### Density of states near the Fermi level and net spin moment per atom calculated for crystals that contain rhodium

The table below lists the density of states near the Fermi level and net spin moment per atom of 10 crystals that contain rhodium, all calculated with PBEsol in FLEUR. Prior to computing the properties, each structure was relaxed with PBE.

| crystal | structure | DOS within 0.2 eV of the Fermi level (states/eV per atom) | net moment per atom (μB) |
|---|---|---|---|
| CuRh | Pmma | 1.3 | 0.35 |
| Fe3RhN | Pm-3m | 0.9 | 1.73 |
| CoRh | WC type | 1.1 | 1.23 |
| TbRhSi3 | I4mm | 1.5 | 1.16 |
| CoRh | P-3m1 | 1.4 | 0.93 |
| Fe5Rh4Ir | P4/m | 1.0 | 2.12 |
| NiCuRh | I4mm | 1.3 | 0.43 |
| MnRh2Ge | Heusler | 0.5 | 1.17 |
| Al2CoRh | P4/mmm | 0.4 | 0.03 |
| CoRh | C2/m | 1.6 | 1.04 |

With 2.12 μB, Fe5Rh4Ir shows the largest net spin moment per atom in the table, while the smallest net spin moment per atom, 0.03 μB, belongs to Al2CoRh. No clear relation between the net spin moment per atom and the density of states near the Fermi level is apparent in this table. The crystals TbRhSi3 and MnRh2Ge have almost the same net spin moment per atom, 1.16 μB and 1.17 μB, but clearly different values of density of states near the Fermi level, 1.5 states/eV per atom and 0.5 states/eV per atom.